# Films that contain tellurium: mean nearest-neighbour distance, ionisation energy, electron affinity and minimum direct gap

The following table brings together 8 films that contain tellurium, with mean nearest-neighbour distance, ionisation energy, electron affinity and minimum direct gap for each, as calculated with LDA in the program VASP.

```
crystal          crystal structure                     film  mean nearest-neighbour distance (Å)  ionisation energy (eV)  electron affinity (eV)  minimum direct gap (eV)
Na2Te(111)            antifluorite                    8.2 Å                                3.046                     4.4                   2.175                      2.2
CdPbTeSe(11-20)                R3m                    4.2 Å                                2.679                     5.2                   3.915                      1.7
BaTe(110)                        –  10 Å, Ba at the surface                                3.334                     4.2                   2.811                      1.7
Zn2CdTe3(11-20)               P3m1                    6.5 Å                                2.596                     5.4                   3.979                      1.7
AgInTe2(110)                 I-42d                    4.5 Å                                2.683                     5.6                   4.060                      1.6
CdTe(10-10)               wurtzite                    7.9 Å                                2.722                     5.4                   4.075                      1.3
Ag2HgSiTe4(100)              I-42m                   15.5 Å                                2.590                     5.6                   4.882                      0.7
Sb4Te5Se(110)                 C2/m                   14.2 Å                                2.852                     4.9                   4.757                      0.2
```

There is a general trend linking the two properties. Crystals whose ionisation energy is higher mostly have a mean nearest-neighbour distance that is smaller. Not every crystal follows suit. Although AgInTe2(110) exceeds Zn2CdTe3(11-20) in ionisation energy, with 5.6 eV against 5.4 eV, its mean nearest-neighbour distance of 2.683 Å is larger than that of Zn2CdTe3(11-20), which is 2.596 Å. Ag2HgSiTe4(100) has the smallest mean nearest-neighbour distance in the table (2.590 Å), and BaTe(110) the largest (3.334 Å).